# A comparison of elastic constant C13, minimum optical phonon frequency and elastic constant C44 in crystals of space group P4/mmm that contain nickel

The table gives calculated values of the elastic constant C13, minimum optical phonon frequency and elastic constant C44 for 15 crystals of space group P4/mmm that contain nickel. The calculations were done in UPET with PET-OMat-S.

| crystal | C13 (GPa) | min. optical phonon at Γ (cm⁻¹) | C44 (GPa) |
|---|---|---|---|
| Mn4Ni5Pt | 168 | 68.75 | 100 |
| AlNi6Pt | 163 | 124.00 | 118 |
| Al4Ni5Cu | 148 | 92.50 | 117 |
| Zn2Fe3Ni5 | 140 | 65.59 | 110 |
| Co5NiCu2 | 139 | 75.29 | 118 |
| Fe5Co2Ni2Pt | 139 | 69.47 | 98 |
| Al3GaNi4 | 137 | 113.07 | 112 |
| ZnNi | 136 | 213.41 | 106 |
| MnFe5Co2Ni2 | 123 | 85.78 | 102 |
| Mn4Al5Ni | 109 | 88.30 | 120 |
| CoNiSn2 | 97 | 54.74 | 6 |
| InNi2Sb | 96 | -41.47 | 12 |
| Mn4Ga5Ni | 81 | 58.36 | 81 |
| Sc5NiAg4 | 73 | 45.11 | 43 |
| Mn4In5Ni | 55 | 41.80 | 50 |

ZnNi has the highest minimum optical phonon frequency in the table (213.41 cm⁻¹), while the lowest minimum optical phonon frequency belongs to InNi2Sb (-41.47 cm⁻¹). The minimum optical phonon frequency and the elastic constant C44 seem to follow each other: in most cases, a crystal with a higher minimum optical phonon frequency also has a higher elastic constant C44. An exception is ZnNi: its minimum optical phonon frequency is higher than that of Co5NiCu2 (213.41 cm⁻¹ against 75.29 cm⁻¹), yet its elastic constant C44 is lower (106 GPa against 118 GPa). For Mn4Al5Ni 88.30 cm⁻¹, Mn4Ga5Ni 58.36 cm⁻¹, Mn4In5Ni 41.80 cm⁻¹, where only one element is replaced by the next one down its group, the minimum optical phonon frequency goes down with each step.

The table uses negative numbers to mark imaginary phonon frequencies. When such a frequency appears, the structure cannot be stable in this form.